# Minimum direct gaps calculated for crystals that contain silicon

We calculated the minimum direct gaps of 9 crystals that contain silicon with LAK, using VASP 6.6.1, and collect the results in the table below. Prior to these calculations, the crystal structures were relaxed with PBE. The column for the mean atomic mass contains values derived from the chemical formulae, not from the calculations.

| crystal | mean atomic mass (u) | minimum direct gap (eV) |
|---|---|---|
| WMo2Si6 (C222) | 60.47 | 0.80 |
| Si6SnC (P-42m) | 37.40 | 0.39 |
| Ca3SiO5 (R3m) | 25.37 | 3.66 |
| HfTiSi8C10 (Cm) | 28.56 | 1.59 |
| ZrSi3O8 (R3m) | 25.29 | 4.55 |
| MgSiO3 (R-3) | 20.08 | 7.03 |
| SiPbB12 (P4/mmm) | 26.07 | 0.63 |
| SiGe (P3m1) | 50.36 | 1.05 |
| Si5GeC6 (P31m) | 23.76 | 3.23 |

Among the crystals considered, MgSiO3 has the largest minimum direct gap (7.03 eV), whereas Si6SnC has the smallest minimum direct gap (0.39 eV). In general, the minimum direct gap decreases as the mean atomic mass increases, so that a higher mean atomic mass mostly goes with a smaller minimum direct gap. For WMo2Si6 and Si6SnC the trend is reversed: WMo2Si6 has the higher mean atomic mass of the two (60.47 u against 37.40 u), while its minimum direct gap is larger (0.80 eV against 0.39 eV). Another deviation is found when SiGe is compared with SiPbB12. The higher mean atomic mass belongs to SiGe (50.36 u, compared with 26.07 u for SiPbB12), but the minimum direct gap of SiGe, 1.05 eV, is larger than that of SiPbB12, 0.63 eV. The mean minimum direct gap is 5.08 eV among the 3 crystals that contain oxygen and 1.28 eV among the remaining ones.